**Distance to the site's neighbours and maximum gap near the Fermi level for point defects in crystals that contain sulfur**

The table gives distance to the site's neighbours and maximum gap near the Fermi level for 16 point defects in crystals that contain sulfur, calculated with GFN1-xTB in tblite.

| crystal | crystal structure | defect | mean distance to neighbours (Å) | max. gap near the Fermi level (eV) |
|---|---|---|---|---|
| W3MoS8 | Imm2 | V-doped, cell of 24 atoms | 2.37 | 0.50 |
| WMoS4 | P-6m2 | Nb-doped, +2% biaxial strain in the (0001) plane, cell of 24 atoms | 2.43 | 1.16 |
| MoS2 | P6_3/mmc | Nb-doped, cell of 24 atoms | 2.43 | 0.81 |
| WSeS | – | P-doped, sheet, cell of 36 atoms | 2.45 | 2.06 |
| WMoSe3S | P3m1 | P-doped, −2% biaxial strain in the (0001) plane, cell of 24 atoms | 2.46 | 0.67 |
| W4SeS7 | P3m1 | P-doped, cell of 48 atoms | 2.46 | 1.05 |
| WMoSeS3 | P3m1 | 8.33% P | 2.47 | 0.44 |
| W4TeS7 | P3m1 | P-doped, cell of 36 atoms | 2.48 | 0.33 |
| TiS2 | I4_1/amd | Zr-doped, cell of 24 atoms | 2.48 | 0.28 |
| W2Se3S | Cm | 8.33% Nb | 2.50 | 1.13 |
| WS2 | – | 4.17% As, sheet | 2.51 | 2.11 |
| W2SeS3 | Pmn2_1 | As-doped, cell of 24 atoms | 2.55 | 0.87 |
| WMoSe2S2 | Pm | As-doped, cell of 24 atoms | 2.58 | 0.78 |
| ZrS2 | – | 7.14% As, sheet | 2.60 | 0.47 |
| W2Mo2SeS7 | P3m1 | Te-doped, cell of 48 atoms | 2.71 | 1.09 |
| MoSeS | Pm | Sb-doped, cell of 24 atoms | 2.87 | 0.75 |

Knowing the distance to the site's neighbours of a crystal in this table says little about its maximum gap near the Fermi level. For P-doped WSeS and P-doped W4SeS7 the distance to the site's neighbours is nearly equal, 2.45 Å against 2.46 Å, whilst the maximum gap near the Fermi level is 2.06 eV against 1.05 eV. WS2 with 4.17% As has the largest maximum gap near the Fermi level in the table, at 2.11 eV, and Zr-doped TiS2 the smallest, at 0.28 eV.